### Calculated distance to the site's neighbours and change in volume per atom of point defects in crystals that contain magnesium

Calculated with PBE+D3(BJ) in SIESTA 5.4.2, the distance to the site's neighbours and change in volume per atom of 8 point defects in crystals that contain magnesium are summarized in the following table.

```
crystal     crystal structure                      defect  mean distance to neighbours (Å)  change in volume (%)
MgCl2               CdI2 type  Na-doped, cell of 27 atoms                            2.684                   0.5
Mg3ZnO4                 Pm-3m  Al-doped, cell of 32 atoms                            1.962                   0.9
MgSnN2                   P3m1                     12.5% O                            2.201                   2.0
MgZn3Te4                P-43m                    8.33% Ga                            2.799                   1.4
Mg3Zn5O8                 Imm2  Cd-doped, cell of 32 atoms                            2.182                   2.1
MgHg4S5                 I-4m2                       20% P                            2.536                  -0.9
MgHgTeSe                  R3m                      25% In                            2.838                   2.0
MgHg2Te2Se               P3m1                      25% Ag                            2.693                  -2.7
```

In the present data, distance to the site's neighbours and change in volume per atom vary largely independently of each other.